**Point defects in crystals that contain phosphorus: maximum atomic spin moment, outward shift of the neighbours and maximum gap near the Fermi level**

Here are 8 point defects in crystals that contain phosphorus. The maximum atomic spin moment, outward shift of the neighbours and maximum gap near the Fermi level in each row come from r2SCAN calculations run in VASP.

\begin{tabular}{lrrrrr}
\hline
crystal & crystal structure & defect & max. spin moment of an atom (μB) & mean outward shift of neighbours (Å) & max. gap near the Fermi level (eV) \\
\hline
Al4GaAsP4 & Cm & Al-on-P antisite (site 2 of 4), cell of 30 atoms & 0.179 & 0.17 & 0.516 \\
Al3GaAs2P2 & Pm & As vacancy (next to 4 Al), cell of 31 atoms & 0.058 & -0.23 & 0.529 \\
Al2AsP & R3m & Al vacancy (next to 1 As and 3 P), cell of 27 atoms & 0.302 & 0.06 & 1.271 \\
Al2BP3 & P3m1 & B vacancy, cell of 23 atoms & 0.240 & 0.31 & 0.550 \\
NaPSe2 & C2/m & P-on-Se antisite (4-fold site), cell of 32 atoms & 0.164 & -0.13 & 0.530 \\
K4CdP2 & R-3m & K vacancy (10-fold site), cell of 27 atoms & 0.074 & -0.12 & 1.095 \\
Fe3PO7 & R3m & P-on-Fe antisite, cell of 33 atoms & 4.128 & -0.32 & 0.773 \\
Al3SbP2 & Cc & P vacancy (site 2 of 2), cell of 35 atoms & 0.083 & -0.15 & 0.278 \\
\hline
\end{tabular}

The maximum atomic spin moment and the outward shift of the neighbours vary here without any clear connection.